The maximum shift of a host atom and outward shift of the neighbours of 20 silicon vacancies appear in the table that follows. They come from calculations with PBEsol, carried out in the unnamed plane-wave code.

| crystal | crystal structure | defect | max. shift of a host atom (Å) | mean outward shift of neighbours (Å) |
|---|---|---|---|---|
| SiS | – | Si vacancy, sheet, cell of 47 atoms | 1.009 | -0.7 |
| Si15Ge | Cm | Si vacancy (site 7 of 15), cell of 47 atoms | 1.901 | -0.5 |
| Si4Sn3C3 | R3m | Si vacancy (next to 3 Si), cell of 29 atoms | 0.511 | -0.5 |
| Si2Te | – | Si vacancy (next to 4 Si), sheet, cell of 23 atoms | 1.179 | -0.4 |
| Si2GeC | P3m1 | Si vacancy (next to 4 Ge), cell of 31 atoms | 0.468 | -0.4 |
| Si | Cmcm | Si vacancy (site 2 of 3), cell of 59 atoms | 0.506 | -0.4 |
| ThHfSi2O8 | I-4m2 | Si vacancy (site 1 of 2), cell of 35 atoms | 0.590 | -0.3 |
| Lu2Si2O7 | P4_12_12 | Si vacancy, cell of 43 atoms | 1.528 | -0.2 |
| SiO2 | P4_12_12 | Si vacancy, cell of 23 atoms | 0.562 | -0.2 |
| CrSi2 | P6_422 | Si vacancy, cell of 26 atoms | 0.213 | -0.1 |
| TiTaSi4 | Amm2 | Si vacancy (site 2 of 4), cell of 29 atoms | 0.273 | -0.1 |
| W3MoSi8 | P2/m | Si vacancy (site 1 of 4), cell of 23 atoms | 0.121 | 0.0 |
| Co2SiGe | P2_1 | Si vacancy (next to 7 Co, 5 Ge and 1 Si), cell of 31 atoms | 0.157 | 0.0 |
| Co3NiSi8 | Cmmm | Si vacancy (next to 3 Co and 1 Ni), cell of 23 atoms | 0.025 | 0.0 |
| CeCo2Si2 | I4/mmm | Si vacancy, cell of 24 atoms | 0.093 | 0.0 |
| Si2GeN4 | P1 | Si vacancy (site 8 of 8), cell of 27 atoms | 0.252 | 0.1 |
| Si3N4 | P6_3/m | Si vacancy, cell of 27 atoms | 0.157 | 0.1 |
| Si5GeN8 | R-3m | Si vacancy (6-fold site), cell of 27 atoms | 0.258 | 0.1 |
| SiC | R3m | Si vacancy (site 2 of 5), cell of 69 atoms | 0.161 | 0.2 |
| Si4GeC3 | P-4m2 | Si vacancy (next to 4 C), cell of 31 atoms | 0.190 | 0.2 |

Looking down the maximum shift of a host atom column, the values run from 0.025 Å for the Si vacancy in Co3NiSi8 up to 1.901 Å for the Si vacancy in Si15Ge. The outward shift of the neighbours and the maximum shift of a host atom broadly move in opposite directions: the crystals with a larger outward shift of the neighbours are, for the most part, those with a smaller maximum shift of a host atom. Compare the Si vacancy in Si4GeC3 with the Si vacancy in Co3NiSi8: the Si vacancy in Si4GeC3 has the larger outward shift of the neighbours, 0.2 Å as against 0.0 Å, and yet its maximum shift of a host atom (0.190 Å) is larger than that of the Si vacancy in Co3NiSi8 (0.025 Å). Splitting the table, the mean maximum shift of a host atom is 0.092 Å for the 3 crystals that contain cobalt and 0.581 Å for the remaining ones.